Gathered in the table are 9 crystals that contain silicon, together with their net spin moments per atom as calculated with FLEUR MaX-R8.1 using PBE. Unlike the other entries, the mean atomic mass is taken from the formula rather than from the calculations.

| crystal | structure | mean atomic mass (u) | net moment per atom (μB) |
|---|---|---|---|
| Co2Si | antifluorite | 49 | 0.182 |
| Fe6PtSi | P4/mmm | 70 | 1.770 |
| Hf2CoPt3Si4 | P-4m2 | 111 | 0.058 |
| Fe2CoSi | P4/mmm | 50 | 1.243 |
| CoNi2Ir3Si3 | P3m1 | 93 | 0.313 |
| Fe3Si | Fm-3m | 49 | 1.249 |
| CoNi2Pt3Si3 | P3m1 | 94 | 0.219 |
| Sc2Co2SiSn | Fmm2 | 59 | 0.024 |
| VRuSi | P-62m | 60 | 0.235 |

Knowing the mean atomic mass of a crystal in this set says little about its net spin moment per atom, since the two vary without any evident pattern. The largest net spin moment per atom in the set belongs to Fe6PtSi (1.770 μB), and the smallest to Sc2Co2SiSn (0.024 μB).